Band gap and elastic constant C11 in crystals that contain oxygen

The table lists the band gap and elastic constant C11 of 11 crystals that contain oxygen. All values were calculated with PBEsol in the unnamed plane-wave code.

| crystal | band gap (eV) | C11 (GPa) |
|---|---|---|
| MoO3 (ReO3 type) | 0.00 | 579.06 |
| LiTaO2 (P6_3/mmc) | 1.91 | 478.52 |
| Na2TaNbO6 (P4/mmm) | 1.68 | 453.46 |
| AlGaO3 (R3c) | 3.89 | 425.89 |
| Ti6NO2 (P-31m) | 0.00 | 350.77 |
| HfTiPb2O6 (Fm-3m) | 2.41 | 328.57 |
| SrCaSn2O6 (Fm-3m) | 1.54 | 316.19 |
| AlGa2InO6 (P-3m1) | 2.17 | 295.87 |
| La2CoO4 (I4/mmm) | 0.00 | 270.71 |
| Li2TiWO6 (P4/m) | 1.56 | 251.50 |
| Mg3SnO (Pm-3m) | 0.00 | 133.21 |

The elastic constant C11 and the band gap show no clear relation in this table.